Listed below are 6 point defects in crystals that contain nitrogen. For each, the maximum gap near the Fermi level and maximum atomic spin moment were obtained by calculation with PBE+D3(BJ) in GPAW 26.7.0. The structures used here are those obtained earlier by relaxation with PBEsol.

```json
[
  {"crystal": "InAlN2", "crystal structure": "Cm", "defect": "Si-doped, +1% biaxial strain in the (10-10) plane, cell of 32 atoms", "max. gap near the Fermi level (eV)": 0.458, "max. spin moment of an atom (μB)": 0.2},
  {"crystal": "Ge3N4", "crystal structure": "P6_3/m", "defect": "C-doped, cell of 28 atoms", "max. gap near the Fermi level (eV)": 1.267, "max. spin moment of an atom (μB)": 0.2},
  {"crystal": "Si2GeN4", "crystal structure": "Pm", "defect": "C-doped, cell of 28 atoms", "max. gap near the Fermi level (eV)": 2.485, "max. spin moment of an atom (μB)": 0.2},
  {"crystal": "BN", "crystal structure": "Cmc2_1", "defect": "Si-doped, +1.6% biaxial strain in the (11-20) plane, cell of 32 atoms", "max. gap near the Fermi level (eV)": 2.858, "max. spin moment of an atom (μB)": 0.2},
  {"crystal": "AlN", "crystal structure": "wurtzite", "defect": "Al vacancy, cell of 35 atoms", "max. gap near the Fermi level (eV)": 3.274, "max. spin moment of an atom (μB)": 0.2},
  {"crystal": "Ge2SiN4", "crystal structure": "P2_1/m", "defect": "Ge vacancy (site 2 of 2), cell of 27 atoms", "max. gap near the Fermi level (eV)": 2.199, "max. spin moment of an atom (μB)": 0.3}
]
```

The maximum gap near the Fermi level ranges from 0.458 eV for Si-doped InAlN2 to 3.274 eV for the Al vacancy in AlN. A relation between the maximum atomic spin moment and the maximum gap near the Fermi level is not apparent from these data.